# Calculated change in volume per atom and distance to the site's neighbours of point defects in crystals that contain bismuth

For 15 point defects in crystals that contain bismuth, the table gives the change in volume per atom and distance to the site's neighbours as calculated with PET-MAD-S 1.6+D3(BJ). The calculations were run in UPET.

```
crystal,crystal structure,defect,change in volume (%),mean distance to neighbours (Å)
BiSbSe3,Pnma,12.5% Sn,-0.53,3.0868
Bi2Te2S,R-3m,"As-doped, cell of 35 atoms",-0.91,2.7909
BiSb3Te3S3,R3m,16.7% P,-3.79,2.6774
Bi3SbTe6,R3m,5.56% As,-1.99,2.8119
YScPt2Bi2,P-4m2,"Sb-doped, cell of 24 atoms",-0.67,2.7231
BiSbTe2Se,R3m,14.3% As,-0.47,2.9619
Bi2TeSe,P3m1,5.56% Sn,-0.20,3.2375
BiI,C2/m,8.33% Te,-1.00,2.9309
Bi2Sb2Se3S3,Pm,16.7% P,-1.13,2.6524
Bi2Te2Se,P2/m,12.5% I,1.37,3.3359
BiSbTe2S,R3m,25% Pb,-0.23,2.8783
BiTe,P-3m1,"Sb-doped, cell of 36 atoms",-0.41,3.1213
BiSb3Te4Se2,R3m,16.7% Sn,-0.63,2.9889
Bi4Se3,R-3m,"S-doped, cell of 28 atoms",-0.34,2.7624
BiSBr,Pnma,"I-doped, cell of 24 atoms",4.12,3.0825
```

Across most of the table, the crystals with a larger change in volume per atom are also the ones with a larger distance to the site's neighbours. One exception is BiSbTe2S with 25% Pb compared with BiSbSe3 with 12.5% Sn: its change in volume per atom is larger, -0.23 % against -0.53 %, but its distance to the site's neighbours of 2.8783 Å is smaller than the 3.0868 Å of BiSbSe3 with 12.5% Sn. At 3.3359 Å, the distance to the site's neighbours of Bi2Te2Se with 12.5% I is the largest in this set, while Bi2Sb2Se3S3 with 16.7% P has the smallest distance to the site's neighbours, 2.6524 Å.